# Crystals that contain zirconium: density of states near the Fermi level and formation energy

The table lists density of states near the Fermi level and formation energy for 10 crystals that contain zirconium, calculated with PBE in CP2K.

```
crystal     structure  DOS within 0.2 eV of the Fermi level (states/eV per atom)  formation energy (eV/atom)
SrZrAl2Ge2       Imm2                                                      0.262                      -0.312
Zr2InCdNi        Cmmm                                                      0.609                      -0.305
ZrHf2Ti2N5     I4/mmm                                                      0.379                      -1.763
Zr4HfC2N3          Cm                                                      0.245                      -1.530
ZrTa2C3          Immm                                                      0.291                      -0.819
Zr2AlC       P6_3/mmc                                                      0.324                      -0.722
ZrSi             Cmmm                                                      0.469                      -0.571
Zr3C2        P6_3/mmc                                                      0.221                      -0.781
ZrC2           P6/mmm                                                      0.317                       0.714
ZrCrN2         P4/mmm                                                      0.359                      -1.149
```

Of the crystals listed, Zr2InCdNi has the highest density of states near the Fermi level (0.609 states/eV per atom) and Zr3C2 the lowest density of states near the Fermi level (0.221 states/eV per atom). No clear link between the formation energy and the density of states near the Fermi level appears here. The 5 crystals that contain carbon have a mean density of states near the Fermi level of 0.280 states/eV per atom, the others one of 0.416 states/eV per atom.